Calculated band gap and effective electron mass for crystals of three elements

Each row is one of 12 crystals of three elements, and the columns give the band gap and effective electron mass. The numbers are calculated, using r2SCAN+D3(BJ) as implemented in the unnamed plane-wave code. Before any of this, the structures had already been relaxed with PBE+D3(BJ).

| crystal | band gap (eV) | electron mass (mₑ) |
|---|---|---|
| Sc2Br3F3 (R3) | 3.4 | 3.007 |
| BiAsF10 (P4/m) | 2.9 | 1.328 |
| Sc2I3Br3 (R3) | 2.4 | 2.134 |
| Sc2H3Br3 (R32) | 2.2 | 0.871 |
| AuBiCl4 (Cmmm) | 1.2 | 0.455 |
| Ga3Te2Se (Cm) | 1.1 | 0.236 |
| AuBiBr4 (Cmmm) | 0.8 | 0.325 |
| Sn5Se3S7 (P3m1) | 0.7 | 0.374 |
| GaIn3Se4 (P3m1) | 0.7 | 0.107 |
| BiSbS3 (C2/m) | 0.4 | 0.202 |
| In2TeSe (R3m) | 0.4 | 0.081 |
| Hf5Se3S7 (P3m1) | 0.4 | 0.548 |

In general, a larger effective electron mass comes with a larger band gap in this table, with some exceptions. One pair that breaks the pattern is Hf5Se3S7 and Ga3Te2Se. The effective electron mass of Hf5Se3S7 is 0.548 mₑ and that of Ga3Te2Se is 0.236 mₑ, yet the band gap of Hf5Se3S7, 0.4 eV, is smaller than the 1.1 eV of Ga3Te2Se. The 3 crystals that contain scandium have a mean effective electron mass of 2.004 mₑ. For the rest, the mean is 0.406 mₑ. Of all the crystals here, Sc2Br3F3 has the largest effective electron mass, at 3.007 mₑ, and In2TeSe has the smallest, at 0.081 mₑ.